Here we turn to 13 crystals that contain zirconium. Their density and mean nearest-neighbour distance, as calculated with r2SCAN in VASP, are listed in the table that follows. Unlike the other columns, the mean atomic mass is not calculated but simply read off from the formula.

\begin{tabular}{lrrrr}
\hline
crystal & structure & density (g/cm³) & mean nearest-neighbour distance (Å) & mean atomic mass (u) \\
\hline
Zr5ZnPb3 & P6\_3/mcm & 9.56 & 2.879 & 127 \\
ZrCo2Sn & Heusler & 8.87 & 2.712 & 82 \\
Zr2Cu3Ag & P3m1 & 8.03 & 2.700 & 80 \\
ZrHf3Nb2N6 & P3m1 & 10.94 & 2.227 & 75 \\
LuZrNO2 & Pmma & 7.49 & 2.084 & 62 \\
Ba3ZrSn2O9 & P4/mmm & 6.80 & 2.242 & 59 \\
NaLaZrHfO6 & I-4 & 6.55 & 2.163 & 53 \\
Zr2CN & Pnnm & 6.88 & 2.315 & 52 \\
Ba2ZrTiO6 & Pmm2 & 6.05 & 2.146 & 51 \\
ZrAl2 & P6\_3/mmc & 4.58 & 2.766 & 48 \\
ZrTi2VC4 & C2/m & 5.60 & 2.149 & 36 \\
ZrSiO4 & Cmmm & 4.93 & 1.848 & 31 \\
Sc3ZrB2C4 & Amm2 & 4.12 & 1.784 & 30 \\
\hline
\end{tabular}

The mean nearest-neighbour distance ranges from 1.784 Å for Sc3ZrB2C4 up to 2.879 Å for Zr5ZnPb3. On the whole, crystals with a larger mean nearest-neighbour distance also tend to have a higher mean atomic mass, although the trend is not without exceptions. Looking closely, ZrAl2 and ZrHf3Nb2N6 do not fit the pattern. The mean nearest-neighbour distance is 2.766 Å for ZrAl2 and 2.227 Å for ZrHf3Nb2N6, while the mean atomic mass is 48 u for ZrAl2 and 75 u for ZrHf3Nb2N6, so the mean atomic mass of ZrAl2 is lower.